## Volume per atom and effective electron mass of crystals that contain potassium

We list below the volume per atom and effective electron mass of 13 crystals that contain potassium. None of these numbers is measured: all come from optB88-vdW calculations run in SIESTA.

```
crystal	volume per atom (Å³)	electron mass (mₑ)
KInP2S7 (C2)	24.7	1.184
K2BrCl (C2/m)	33.0	0.401
KCdCl3 (cubic perovskite)	28.6	0.231
KPH2SO3 (Cm)	13.9	0.462
RbKMg4As2S2 (C222)	30.6	0.159
KLaHfTiO6 (Pm)	13.1	1.128
KLaHfTiO6 (Pmm2)	13.1	1.128
K2SnF6 (P-3)	15.0	0.779
KLaHf2O6 (Pmm2)	14.0	0.913
K6SeS2 (I4/mmm)	34.7	0.323
Rb2KNaS6 (Cm)	27.2	0.584
RbKS3 (Cmc2_1)	28.2	0.595
KLaZr2O6 (P4/mmm)	14.3	0.602
```

On the whole, the volume per atom is smaller where the effective electron mass is larger, although this is a tendency and not a strict rule. One exception: KInP2S7 has a larger effective electron mass than KPH2SO3 (1.184 mₑ against 0.462 mₑ), while its volume per atom is larger (24.7 Å³ against 13.9 Å³). A similar effective electron mass does not guarantee a similar volume per atom. RbKS3 has 0.595 mₑ and KLaZr2O6 has 0.602 mₑ, but their volumes per atom are 28.2 Å³ and 14.3 Å³. Keep in mind that such calculations cannot show whether every one of these crystals can be made, and some are known only on paper.